Crystals of space group P-42m that contain nitrogen: calculated lattice parameter c, transverse speed of sound and electronic permittivity

For 10 crystals of space group P-42m that contain nitrogen, the lattice parameter c, transverse speed of sound and electronic permittivity were calculated in VASP at the PBEsol level and are listed below.

| crystal | c (Å) | transverse speed of sound (km/s) | electronic relative permittivity |
|---|---|---|---|
| AlGaB2N4 | 4.18 | 6.4 | 5.2 |
| AlGa2BN4 | 4.24 | 5.3 | 5.5 |
| ScAl2GaN4 | 4.56 | 4.4 | 5.7 |
| Al2GaInN4 | 4.55 | 4.2 | 5.7 |
| ScAlGa2N4 | 4.52 | 4.0 | 6.0 |
| ScAl2InN4 | 4.75 | 3.9 | 6.0 |
| YAl2GaN4 | 4.68 | 3.6 | 6.0 |
| YScAl2N4 | 4.74 | 3.5 | 6.2 |
| YAl2InN4 | 4.86 | 3.4 | 6.3 |
| ScGaB2N4 | 4.46 | 4.3 | 7.0 |

Where transverse speed of sound is higher, electronic permittivity is usually lower. Compare ScGaB2N4 with YAl2GaN4. The transverse speed of sound of ScGaB2N4 is higher (4.3 km/s against 3.6 km/s), yet its electronic permittivity (7.0) is higher than that of YAl2GaN4 (6.0).

The highest electronic permittivity in the table belongs to ScGaB2N4 (7.0), the lowest to AlGaB2N4 (5.2). Of the crystals in the table, 5 contain scandium. Their mean electronic permittivity is 6.2, compared with 5.7 for the remainder.